## Fermi velocity, volume per atom and density of states near the Fermi level of crystals with the antifluorite structure

Here we look at 6 crystals with the antifluorite structure. Their Fermi velocity, volume per atom and density of states near the Fermi level were calculated in GPAW 26.7.0 with PW91, and the table below shows the results. Unlike the other columns, the mean atomic mass was not calculated but simply follows from the formula of each crystal.

```
crystal  mean atomic mass (u)  mean Fermi velocity (×10⁵ m/s)  volume per atom (Å³)  DOS within 0.2 eV of the Fermi level (states/eV per atom)
Mg2Bi                   85.86                            6.86                30.161                                                        0.7
Al2Pt                   83.01                            9.86                17.549                                                        0.4
Al2Pd                   53.46                           10.50                17.513                                                        0.4
Hg2Pt                  198.75                           10.55                23.085                                                        0.3
Al2Au                   83.64                           10.90                18.591                                                        0.3
Al2Cu                   39.17                           11.34                16.170                                                        0.3
```

- As for the volume per atom, the two ends of the range are marked by Mg2Bi with 30.161 Å³ and by Al2Cu with 16.170 Å³.
- Crystals with a larger volume per atom tend to have a higher mean atomic mass as well.
- Not every pair follows the trend. Compare Mg2Bi and Hg2Pt: the volume per atom is 30.161 Å³ for Mg2Bi and 23.085 Å³ for Hg2Pt, while the mean atomic mass is 85.86 u and 198.75 u, so here the mean atomic mass is lower for the crystal whose volume per atom is larger.